**How crystals that contain fluorine differ in refractive index, maximum zone-centre phonon frequency without LO shift, static permittivity and mean nearest-neighbour distance**

Collected below are 10 crystals that contain fluorine and their refractive index, maximum zone-centre phonon frequency without LO shift, static permittivity and mean nearest-neighbour distance, each value the result of a PBEsol calculation in VASP 6.6.1.

| crystal | long-wavelength refractive index | max. phonon at Γ, no LO shift (cm⁻¹) | static relative permittivity | mean nearest-neighbour distance (Å) |
|---|---|---|---|---|
| PbBrF (P4/nmm) | 2.356 | 262.8 | 40.4 | 2.7480 |
| ZnCd2F6 (P-3m1) | 1.695 | 383.7 | 19.9 | 2.2115 |
| NaYF4 (R-3m) | 1.492 | 454.0 | 9.6 | 2.2475 |
| GeF2 (P4_12_12) | 1.784 | 494.2 | 20.0 | 1.8921 |
| MgF2 (P4_2/mnm) | 1.414 | 507.1 | 5.3 | 1.9837 |
| K2PtF6 (P-3m1) | 1.563 | 586.2 | 7.0 | 2.1456 |
| LiGaF4 (P-43m) | 1.433 | 619.8 | 8.4 | 1.8007 |
| NaSbF6 (Fm-3m) | 1.321 | 649.0 | 3.4 | 1.9519 |
| NaIO2F2 (Cmcm) | 1.674 | 828.4 | 8.6 | 1.9725 |
| Mg4H7F (Amm2) | 1.911 | 1469.2 | 9.6 | 1.9321 |

Where the maximum zone-centre phonon frequency without LO shift is higher, the mean nearest-neighbour distance is mostly smaller. NaIO2F2 and GeF2 go against this tendency. NaIO2F2 has the higher maximum zone-centre phonon frequency without LO shift (828.4 cm⁻¹ against 494.2 cm⁻¹), yet its mean nearest-neighbour distance is larger than that of GeF2: 1.9725 Å compared with 1.8921 Å. PbBrF tops the list for mean nearest-neighbour distance with 2.7480 Å, while LiGaF4 comes last with 1.8007 Å.